# Point defects in crystals that contain calcium: change in volume per atom and distance to the site's neighbours

Here are 9 point defects in crystals that contain calcium. The columns show change in volume per atom and distance to the site's neighbours. These are calculated values. The method is PET-OMat-S, and the program is UPET 0.3.1.

\begin{tabular}{lrrrr}
\hline
crystal & crystal structure & defect & change in volume (\%) & mean distance to neighbours (Å) \\
\hline
Ca2Sn3O8 & C2/m & Ga-doped, cell of 26 atoms & -1.86 & 2.04 \\
CaZn5Cd2O8 & P3m1 & 16.7\% In & 0.17 & 2.11 \\
CaZnNiP2 & I-4m2 & Ag-doped, cell of 25 atoms & 7.07 & 2.61 \\
CaMgS2 & R-3m & In-doped, cell of 28 atoms & 2.02 & 2.77 \\
CaMn2Sb2 & P-3m1 & Pb-doped, cell of 30 atoms & 0.23 & 2.78 \\
CaAl2 & cubic Laves & Pb-doped, cell of 48 atoms & 1.30 & 2.98 \\
CaIn2Si2 & P4mm & 8.33\% Mg & -0.76 & 3.04 \\
CaCd2P2 & P-3m1 & K-doped, cell of 30 atoms & 1.63 & 3.13 \\
SrCaSi & Pnma & 12.5\% As & -0.20 & 3.32 \\
\hline
\end{tabular}

The top value of the distance to the site's neighbours belongs to SrCaSi with 12.5% As: 3.32 Å. The bottom value belongs to Ga-doped Ca2Sn3O8: 2.04 Å. In this set, the change in volume per atom does not follow the distance to the site's neighbours in any clear way.